Calculated ionisation energy, electron affinity and band gap of films that contain lanthanum

This table covers 12 films that contain lanthanum. Its columns give the ionisation energy, electron affinity and band gap, computed with PBE0@PBE using GPAW. The geometries were fixed in advance. They had been relaxed with PBE.

<table>
<tr><th>crystal</th><th>crystal structure</th><th>film</th><th>ionisation energy (eV)</th><th>electron affinity (eV)</th><th>band gap (eV)</th></tr>
<tr><td>LaNbO4(001)</td><td>I4_1/a</td><td>5.9 Å</td><td>8.40</td><td>1.328</td><td>7.1</td></tr>
<tr><td>LaNbSi2O8(100)</td><td>I-4m2</td><td>7.0 Å</td><td>8.71</td><td>3.575</td><td>5.1</td></tr>
<tr><td>La2SO2(11-20)</td><td>P-3m1</td><td>6.1 Å</td><td>5.09</td><td>1.004</td><td>4.1</td></tr>
<tr><td>LaYO3(010)</td><td>P2_1/m</td><td>3.8 Å</td><td>6.24</td><td>0.935</td><td>5.3</td></tr>
<tr><td>LaLuO3(11-20)</td><td>P3m1</td><td>3.8 Å</td><td>6.21</td><td>1.027</td><td>5.2</td></tr>
<tr><td>La2O3(0001)</td><td>P-3m1</td><td>6.2 Å</td><td>7.14</td><td>1.004</td><td>6.1</td></tr>
<tr><td>LaNO4(110)</td><td>I4_1/amd</td><td>10.0 Å</td><td>7.86</td><td>1.796</td><td>6.1</td></tr>
<tr><td>BaLaGaO4(100)</td><td>I4mm</td><td>6.0 Å</td><td>5.39</td><td>2.155</td><td>3.2</td></tr>
<tr><td>LaLu2YO6(11-20)</td><td>–</td><td>8 Å, Y at the surface</td><td>6.12</td><td>1.203</td><td>4.9</td></tr>
<tr><td>NaLaSeO(11-20)</td><td>R3m</td><td>16.0 Å</td><td>4.92</td><td>1.674</td><td>3.2</td></tr>
<tr><td>KLaPdO3(100)</td><td>C2/m</td><td>6.5 Å</td><td>4.59</td><td>1.772</td><td>2.8</td></tr>
<tr><td>CsLaNF(11-20)</td><td>R3m</td><td>5.8 Å</td><td>2.90</td><td>0.804</td><td>2.1</td></tr>
</table>

In the table, LaNbSi2O8(100) has the highest ionisation energy. That value is 8.71 eV. At the other end sits CsLaNF(11-20), with 2.90 eV. The ionisation energy and the band gap tend to move together. A higher ionisation energy usually comes with a larger band gap. There can be exceptions. LaNbSi2O8(100) and La2O3(0001) break the pattern. The ionisation energy of LaNbSi2O8(100) is higher: 8.71 eV against 7.14 eV. But its band gap is smaller: 5.1 eV against 6.1 eV.